I calculated the density, volume per atom and density of states near the Fermi level of 9 crystals of space group P3m1 with PBE+D3(BJ). The program used was VASP 6.6.1. The results are collected in the table. The mean atomic mass column was not calculated. It comes from the formula of each crystal.

| crystal | density (g/cm³) | mean atomic mass (u) | volume per atom (Å³) | DOS within 0.2 eV of the Fermi level (states/eV per atom) |
|---|---|---|---|---|
| TiTeS | 5.3 | 69.2 | 21.86 | 0.43 |
| ZrReTeS3 | 6.7 | 83.5 | 20.80 | 0.87 |
| MoSnTe2Se2 | 7.0 | 104.6 | 24.69 | 0.32 |
| GaAuSb2Se5 | 7.2 | 100.6 | 23.25 | 0.22 |
| HfTa2SeS5 | 7.2 | 86.6 | 19.86 | 0.43 |
| HfTaVSe6 | 7.6 | 98.2 | 21.37 | 0.46 |
| TaSeS | 8.2 | 97.3 | 19.77 | 0.49 |
| HfPtTeSe3 | 8.6 | 123.0 | 23.66 | 0.20 |
| In3Ag7 | 9.5 | 110.0 | 19.15 | 0.33 |

The table spans values of the density of states near the Fermi level from 0.20 states/eV per atom to 0.87 states/eV per atom. The top value is found for ZrReTeS3. The bottom value is found for HfPtTeSe3. The mean atomic mass and the density of states near the Fermi level seem to move in opposite directions. There may be exceptions to this.

One exception can be seen when TaSeS is compared with TiTeS. TaSeS has the higher mean atomic mass, 97.3 u against 69.2 u. But its density of states near the Fermi level is higher, 0.49 states/eV per atom against 0.43 states/eV per atom. A mean density of states near the Fermi level of 0.55 states/eV per atom is found for the 4 crystals that contain sulfur. The remaining crystals give a mean of 0.31 states/eV per atom.